**Summary of density, formation energy and mean nearest-neighbour distance for crystals that contain tantalum**

Below are the density, formation energy and mean nearest-neighbour distance of 12 crystals that contain tantalum, as calculated using PET-OMat-S in UPET 0.3.1.

| crystal | structure | density (g/cm³) | formation energy (eV/atom) | mean nearest-neighbour distance (Å) |
|---|---|---|---|---|
| Ta2ZnSn | Pmmm | 12.5 | 0.1436 | 2.842 |
| TiTa | P4/mmm | 10.6 | 0.1243 | 2.788 |
| TaNbIrRu5 | Pmm2 | 13.6 | -0.2406 | 2.754 |
| TaCu | P4/nmm | 13.2 | 0.1294 | 2.660 |
| TiTaAl4Co6 | Pmm2 | 7.7 | -0.5078 | 2.519 |
| HfTa2C3 | Immm | 13.8 | -0.7948 | 2.253 |
| MgTa2PbN4 | I-4m2 | 11.2 | -0.2853 | 2.242 |
| Hf5TaC4 | P3m1 | 12.4 | -0.7056 | 2.229 |
| Ta5CrC6 | C2/m | 13.0 | -0.4845 | 2.203 |
| Ta2MoC3 | I4/mmm | 12.5 | -0.3866 | 2.192 |
| TaW2CN2 | P3m1 | 15.2 | -0.4825 | 2.190 |
| Ta3N5 | Imm2 | 10.9 | -0.9621 | 2.024 |

The formation energy ranges from -0.9621 eV/atom for Ta3N5 to 0.1436 eV/atom for Ta2ZnSn. There is a general tendency for the formation energy to be higher where the mean nearest-neighbour distance is larger. This does not hold for every pair. HfTa2C3 has the larger mean nearest-neighbour distance (2.253 Å against 2.192 Å for Ta2MoC3), yet its formation energy is lower: -0.7948 eV/atom against -0.3866 eV/atom. Splitting the table, the 5 crystals that contain carbon give a mean formation energy of -0.5708 eV/atom and the others -0.2284 eV/atom. The mean nearest-neighbour distance hardly differs between HfTa2C3 and MgTa2PbN4 (2.253 Å, 2.242 Å), whereas the formation energy does (-0.7948 eV/atom, -0.2853 eV/atom).